This table lists minimum direct gap and volume per atom for 13 crystals that contain gallium. All values were calculated with revTPSS in VASP.

```
crystal            minimum direct gap (eV)  volume per atom (Å³)
Al3Ga3WO12 (R3)                       3.09                   9.6
AlGa2InO6 (R3)                        2.82                  10.3
Sc3GaN4 (P-43m)                       1.93                  13.9
ScGaIn2O6 (R3)                        2.50                  11.9
GaAs (wurtzite)                       0.66                  22.8
GaIn2P3 (P3m1)                        0.63                  24.0
AlGa4As5 (I-4)                        0.96                  22.9
Ga2AsP (P-4m2)                        1.20                  21.5
GaAlSb2 (P-4m2)                       0.65                  29.1
Sc2GaN3 (P-3m1)                       2.00                  10.8
AlGaCu2O4 (P-3m1)                     2.09                  10.5
GaSb (wurtzite)                       0.15                  28.7
YGaIn2O6 (R3)                         2.30                  12.5
```

The minimum direct gap ranges from 0.15 eV for GaSb to 3.09 eV for Al3Ga3WO12. A larger minimum direct gap tends to go with a smaller volume per atom. ScGaIn2O6 and AlGaCu2O4 are one exception to this. The minimum direct gap of ScGaIn2O6 is larger (2.50 eV against 2.09 eV). Its volume per atom is larger (11.9 Å³ against 10.5 Å³). The mean minimum direct gap is 2.56 eV for the 5 crystals that contain oxygen. For the remaining crystals it is 1.02 eV.

Not every crystal listed here is known to be synthesizable. Some are hypothetical.